We calculate the gap between filled and empty levels and defect formation energy of 8 point defects in crystals that contain gallium with PBE, using GPAW, and collect the values in the table below.

```
crystal     crystal structure                                                       defect  gap between filled and empty levels (eV)  defect formation energy (eV)
Al2GaSb3                 P3m1                   Al vacancy (site 1 of 2), cell of 23 atoms                                     0.000                           2.3
Ga3BAs4                 P-43m                             B interstitial, cell of 33 atoms                                     0.000                           2.4
GaF3                     R-3c                            Cu interstitial, cell of 33 atoms                                     0.000                           3.1
Ga3SbAs2                 Imm2  Sb-on-Ga antisite (next to 2 As and 2 Sb), cell of 30 atoms                                     0.000                           2.1
Al3Ga5As8                P3m1            As-on-Ga antisite (site 2 of 5), cell of 48 atoms                                     0.080                           1.8
AlGaIn2As4              P-42m                          Al-on-In antisite, cell of 32 atoms                                     0.124                          -0.5
GaIn3As4                P-43m                          As-on-Ga antisite, cell of 32 atoms                                     0.353                           1.7
Al6GaAs7                  R3m            Ga-on-Al antisite (site 2 of 6), cell of 42 atoms                                     1.199                           0.3
```

Ranking the crystals by defect formation energy and by gap between filled and empty levels gives broadly opposite orders, with a higher defect formation energy usually meaning a smaller gap between filled and empty levels. The As-on-Ga antisite in GaIn3As4 departs from this tendency: its defect formation energy is higher than that of the Al-on-In antisite in AlGaIn2As4 (1.7 eV against -0.5 eV), yet its gap between filled and empty levels is larger (0.353 eV against 0.124 eV). The report treats the defects as neutral and takes the pure elements as the source and sink of exchanged atoms.